In this section we look at 16 crystals of two elements, whose minimum direct gaps were calculated with PBEsol in GPAW 26.7.0 and are given in the table below. Before these calculations were made, the crystal structures had been relaxed with a different method, PBE. The mean atomic mass listed in the table follows from the formula of each crystal and does not depend on the calculations.

```json
[
  {"crystal": "BaF2 (fluorite)", "mean atomic mass (u)": 58.4, "minimum direct gap (eV)": 6.577},
  {"crystal": "SiO2 (rutile)", "mean atomic mass (u)": 20.0, "minimum direct gap (eV)": 5.027},
  {"crystal": "GaF3 (R-3c)", "mean atomic mass (u)": 31.7, "minimum direct gap (eV)": 4.446},
  {"crystal": "PbF2 (Pnma)", "mean atomic mass (u)": 81.7, "minimum direct gap (eV)": 4.382},
  {"crystal": "ZrO2 (P2_1/c)", "mean atomic mass (u)": 41.1, "minimum direct gap (eV)": 3.606},
  {"crystal": "Ta2O5 (C2/c)", "mean atomic mass (u)": 63.1, "minimum direct gap (eV)": 3.163},
  {"crystal": "AlH3 (Cmcm)", "mean atomic mass (u)": 7.5, "minimum direct gap (eV)": 3.051},
  {"crystal": "K2Te (antifluorite)", "mean atomic mass (u)": 68.6, "minimum direct gap (eV)": 1.888},
  {"crystal": "TiO2 (rutile)", "mean atomic mass (u)": 26.6, "minimum direct gap (eV)": 1.830},
  {"crystal": "Ge3N4 (I-43d)", "mean atomic mass (u)": 39.1, "minimum direct gap (eV)": 1.607},
  {"crystal": "GaP (zinc blende)", "mean atomic mass (u)": 50.3, "minimum direct gap (eV)": 1.579},
  {"crystal": "WO3 (Cmcm)", "mean atomic mass (u)": 58.0, "minimum direct gap (eV)": 1.358},
  {"crystal": "ZnSe (zinc blende)", "mean atomic mass (u)": 72.2, "minimum direct gap (eV)": 1.051},
  {"crystal": "CoP2 (P2_1/c)", "mean atomic mass (u)": 40.3, "minimum direct gap (eV)": 0.494},
  {"crystal": "CrSi2 (P6_222)", "mean atomic mass (u)": 36.1, "minimum direct gap (eV)": 0.491},
  {"crystal": "Si3Sn (Pmn2_1)", "mean atomic mass (u)": 50.7, "minimum direct gap (eV)": 0.149}
]
```

Setting the minimum direct gap beside the mean atomic mass, we see no recognizable trend in the values of this table. Averaging over the 3 crystals that contain fluorine, we obtain a minimum direct gap of 5.135 eV, whereas the rest of the table gives 1.946 eV. The crystals GaF3 and PbF2 have nearly the same minimum direct gap, 4.446 eV and 4.382 eV, yet their mean atomic mass differs clearly, at 31.7 u for GaF3 and 81.7 u for PbF2. In the table, BaF2 has the largest minimum direct gap and Si3Sn the smallest, with values of 6.577 eV and 0.149 eV respectively.